# Mean nearest-neighbour distance and maximum atomic spin moment of crystals of space group R-3m

For 12 crystals of space group R-3m I computed the mean nearest-neighbour distance and maximum atomic spin moment with PBEsol in Quantum ESPRESSO 7.5, and the results are collected in the table below.

| crystal | mean nearest-neighbour distance (Å) | max. spin moment of an atom (μB) |
|---|---|---|
| MgMn4O8 | 1.922 | 2.1 |
| NbCr4C5 | 2.045 | 1.3 |
| Mn3CuO4 | 2.114 | 3.7 |
| MgMnO2 | 2.142 | 4.1 |
| Mn3ZnO4 | 2.167 | 4.0 |
| MnAuS2 | 2.282 | 1.9 |
| Fe3Ni2 | 2.398 | 2.7 |
| Al3Co2 | 2.436 | 0.6 |
| HfVS4 | 2.507 | 1.5 |
| FeIr | 2.602 | 2.5 |
| MnNiTe2 | 2.682 | 3.8 |
| MnCdSe2 | 2.707 | 4.2 |

The maximum atomic spin moment spans from 0.6 μB for Al3Co2 up to 4.2 μB for MnCdSe2. There is no obvious connection between the maximum atomic spin moment and the mean nearest-neighbour distance across these crystals. The mean maximum atomic spin moment is 3.4 μB over the 7 crystals that contain manganese and 1.7 μB over the others.